The effective hole mass and band gap in this table rest on calculations with PBEsol in VASP and cover 15 crystals of space group Ama2. The mean atomic mass does not come from the calculations. It follows from the formula. These calculations say nothing about whether every crystal listed here can be made, and some are known only on paper.

```
crystal,hole mass (mₑ),band gap (eV),mean atomic mass (u)
Lu2ScTaO7,1.7,3.30,62.53
Mg2SiSnN4,1.1,0.81,31.43
Sr2SnS4,1.4,2.47,60.31
Zn2AlCuTe4,0.2,0.65,91.46
Al2SnO4,1.7,3.51,33.81
La2YNbO7,1.6,2.96,51.97
SiO2,4.1,5.67,20.03
Sn2PClO4,0.7,2.48,45.98
Al2Ga2SbAs2P,0.2,0.66,62.00
ZnIn2Se4,0.2,0.70,87.27
Zn2GaAgS4,0.3,0.36,54.57
ZnCdSiTe4,0.3,1.33,102.33
Mg2AlAgS4,0.7,1.36,38.96
TaTlCu2S4,1.0,1.63,80.08
Ga2HgS4,0.4,0.64,66.90
```

SiO2 shows the largest band gap in the table, at 5.67 eV, while Zn2GaAgS4 shows the smallest band gap, at 0.36 eV. The table shows a tendency for the band gap to be larger when the effective hole mass is larger. Compared with ZnIn2Se4, Ga2HgS4 has a larger effective hole mass (0.4 mₑ against 0.2 mₑ) and still a band gap that is smaller (0.64 eV against 0.70 eV).